**Crystals that contain calcium: volume per atom, density and band gap**

The table covers 11 crystals that contain calcium. Its columns give the volume per atom, density and band gap, as calculated with r2SCAN+rVV10 in the unnamed code. The mean atomic mass comes from the formula alone, not from the calculations.

```json
[
  {"crystal": "CaB6", "structure": "Pm-3m", "volume per atom (Å³)": 10.070, "mean atomic mass (u)": 15, "density (g/cm³)": 2.472, "band gap (eV)": 0.00},
  {"crystal": "Ca3Ga8", "structure": "Immm", "volume per atom (Å³)": 20.950, "mean atomic mass (u)": 62, "density (g/cm³)": 4.886, "band gap (eV)": 0.00},
  {"crystal": "Sr2CaCu2Sb2O8", "structure": "I4/mmm", "volume per atom (Å³)": 14.017, "mean atomic mass (u)": 48, "density (g/cm³)": 5.638, "band gap (eV)": 0.00},
  {"crystal": "SrCaCd4Sb4", "structure": "C2/m", "volume per atom (Å³)": 29.347, "mean atomic mass (u)": 106, "density (g/cm³)": 6.023, "band gap (eV)": 0.46},
  {"crystal": "CaSe2", "structure": "I4/mmm", "volume per atom (Å³)": 26.397, "mean atomic mass (u)": 66, "density (g/cm³)": 4.152, "band gap (eV)": 0.53},
  {"crystal": "CaMgCo4O8", "structure": "Amm2", "volume per atom (Å³)": 8.900, "mean atomic mass (u)": 31, "density (g/cm³)": 5.705, "band gap (eV)": 1.00},
  {"crystal": "Ca2NbBiO6", "structure": "Amm2", "volume per atom (Å³)": 20.621, "mean atomic mass (u)": 48, "density (g/cm³)": 3.849, "band gap (eV)": 3.27},
  {"crystal": "Ca3PbI8", "structure": "P-3m1", "volume per atom (Å³)": 40.844, "mean atomic mass (u)": 112, "density (g/cm³)": 4.549, "band gap (eV)": 3.57},
  {"crystal": "CaI2", "structure": "CdI2 type", "volume per atom (Å³)": 40.195, "mean atomic mass (u)": 98, "density (g/cm³)": 4.047, "band gap (eV)": 3.91},
  {"crystal": "CaO", "structure": "rock salt", "volume per atom (Å³)": 13.652, "mean atomic mass (u)": 28, "density (g/cm³)": 3.410, "band gap (eV)": 4.16},
  {"crystal": "CsCaCl3", "structure": "cubic perovskite", "volume per atom (Å³)": 30.906, "mean atomic mass (u)": 56, "density (g/cm³)": 3.002, "band gap (eV)": 6.11}
]
```

The table shows a tendency. The higher the mean atomic mass, the larger the volume per atom, in most cases. The tendency does not hold for CaSe2 and CsCaCl3. The mean atomic mass of CaSe2 is higher: 66 u against 56 u. But its volume per atom is smaller: 26.397 Å³ against 30.906 Å³. Ca3PbI8 has the largest volume per atom in the table (40.844 Å³). The smallest belongs to CaMgCo4O8 (8.900 Å³).